# Crystals of two elements: volume per atom and density

The volume per atom and density shown here were calculated for 15 crystals of two elements with VASP at the PBE level. Mean atomic masses are taken from the formulas, not from the calculations.

```
crystal     structure  volume per atom (Å³)  mean atomic mass (u)  density (g/cm³)
NiO         CsCl type                   8.6                    37              7.2
SiO2             Pbam                  12.2                    20              2.7
MgO              Pmm2                  14.2                    20              2.4
Mg3B       Cu3Au type                  16.5                    21              2.1
Al2Pt            Pbam                  16.8                    83              8.2
Si5Cl          P6/mmm                  16.9                    29              2.9
PdGe3            P4mm                  18.4                    81              7.3
Ge4F           P6/mmm                  19.4                    62              5.3
BeSb           P4/mmm                  20.2                    65              5.4
Hf2Ti          P6/mmm                  20.5                   135             10.9
Pt2Te    antifluorite                  20.8                   173             13.8
NbSb          WC type                  21.3                   107              8.4
In2Bi        P6_3/mmc                  29.8                   146              8.1
Ba3B2            Immm                  37.4                    87              3.8
K3Te2          P6/mmm                  66.1                    74              1.9
```

At 66.1 Å³, the volume per atom of K3Te2 is the largest in the table. At 8.6 Å³, that of NiO is the smallest. In general, the mean atomic mass increases with the volume per atom, though not in every case. K3Te2 and Hf2Ti go against this. K3Te2 has the larger volume per atom (66.1 Å³ against 20.5 Å³), yet its mean atomic mass, 74 u, is lower than that of Hf2Ti, 135 u. A mean volume per atom of 11.7 Å³ holds for the 3 crystals that contain oxygen. The rest average 25.3 Å³. With volumes per atom of 16.5 Å³ and 16.8 Å³, Mg3B and Al2Pt are close in volume per atom. Their mean atomic masses, 21 u and 83 u, differ clearly.

Volumes from PBE tend to be slightly larger than measured ones, which makes the densities slightly too low.